Point defects in crystals that contain niobium and their calculated density of states near the Fermi level, defect formation energy and maximum shift of a host atom

For 12 point defects in crystals that contain niobium, the table gives the density of states near the Fermi level, defect formation energy and maximum shift of a host atom. These are calculated values, obtained with PBEsol in VASP 6.6.1.

| crystal | crystal structure | defect | DOS within 0.4 eV of the Fermi level (states/eV per atom) | defect formation energy (eV) | max. shift of a host atom (Å) |
|---|---|---|---|---|---|
| NbSiC2 | R3m | Si-on-C antisite (next to 3 Nb and 1 Si), cell of 28 atoms | 0.4 | 1.92 | 0.79 |
| NbAl2Ru3 | Cmmm | Ru-on-Nb antisite, cell of 24 atoms | 0.6 | 2.28 | 0.07 |
| TaNbW2 | Pmmm | Nb vacancy, cell of 31 atoms | 0.7 | 3.90 | 0.10 |
| TaNbCN | R3m | C interstitial, cell of 29 atoms | 0.3 | 4.39 | 1.13 |
| NbMo | Cmm2 | Nb vacancy (site 1 of 3), cell of 23 atoms | 0.8 | 3.47 | 0.07 |
| Nb3MoN4 | P-6m2 | N vacancy (next to 6 Nb), cell of 31 atoms | 0.4 | 3.11 | 0.04 |
| NbPbO3 | cubic perovskite | Pb vacancy, cell of 39 atoms | 0.3 | -1.64 | 0.05 |
| Hf3TiNbC5 | R3m | Ti-on-Hf antisite (site 1 of 3), cell of 30 atoms | 0.2 | 0.42 | 0.05 |
| BaSrNb2O6 | Fm-3m | Nb vacancy, cell of 29 atoms | 0.1 | 3.36 | 0.46 |
| TaNb4N5 | P-6m2 | Ta-on-Nb antisite (site 1 of 2), cell of 40 atoms | 0.1 | 0.03 | 0.01 |
| TaNbV2O8 | Cmm2 | O vacancy (site 1 of 4), cell of 23 atoms | 0.4 | 5.75 | 0.22 |
| TiNbAl6 | C2/m | Ti-on-Al antisite (next to 8 Al, 3 Nb and 1 Ti), cell of 24 atoms | 0.4 | 0.90 | 0.03 |

- In most of the table, the defect formation energy grows with the maximum shift of a host atom, so that a larger maximum shift of a host atom tends to come with a higher defect formation energy.
- The Si-on-C antisite in NbSiC2 and the Nb vacancy in NbMo go against the tendency. Although the maximum shift of a host atom of the Si-on-C antisite in NbSiC2 is larger (0.79 Å versus 0.07 Å), its defect formation energy is lower than that of the Nb vacancy in NbMo (1.92 eV versus 3.47 eV).
- The maximum shift of a host atom is largest for the C interstitial in TaNbCN, at 1.13 Å, and smallest for the Ta-on-Nb antisite in TaNb4N5, at 0.01 Å.
- If we take the 3 crystals that contain carbon, their maximum shift of a host atom averages 0.66 Å. For the rest of the table the average is 0.12 Å.

We consider neutral defects only, with energies for atoms exchanged with the pure elements.